We calculated the minimum direct gaps of 10 crystals that contain phosphorus with G0W0@HSE06 in VASP. The results are collected in the table below. The crystal structures were relaxed beforehand with a different method, r2SCAN. The mean atomic mass in the table is not a result of the calculations. It follows directly from the chemical formula.

\begin{tabular}{lrrr}
\hline
crystal & structure & minimum direct gap (eV) & mean atomic mass (u) \\
\hline
Al3As2P & I-4m2 & 2.8 & 43.6 \\
BP & zinc blende & 4.7 & 20.9 \\
AlGa2In2P5 & R3m & 2.1 & 55.1 \\
BP & wurtzite & 4.0 & 20.9 \\
In2CdGeP4 & I-42m & 1.7 & 67.3 \\
Ga2BAs2P & Imm2 & 1.6 & 55.2 \\
ZnSnP2 & P-4m2 & 1.5 & 61.5 \\
Si2PN3 & P2\_1 & 3.8 & 21.5 \\
AlInAsP & P3m1 & 1.9 & 61.9 \\
Zn2Si2As3P & C2 & 1.9 & 55.3 \\
\hline
\end{tabular}

As a rule of thumb for this table, the larger the minimum direct gap, the lower the mean atomic mass. Not every pair of crystals follows it. Compare AlInAsP and Ga2BAs2P. AlInAsP has the larger minimum direct gap, 1.9 eV against 1.6 eV. Its mean atomic mass, however, is higher: 61.9 u against 55.2 u. Of all crystals in the table, BP (zinc blende) has the largest minimum direct gap and ZnSnP2 the smallest. The mean minimum direct gap is 3.4 eV for the 3 crystals that contain boron and 2.2 eV for the crystals that do not. Keep in mind that a calculated crystal is not necessarily one that can be made. Some of the crystals here exist only on paper.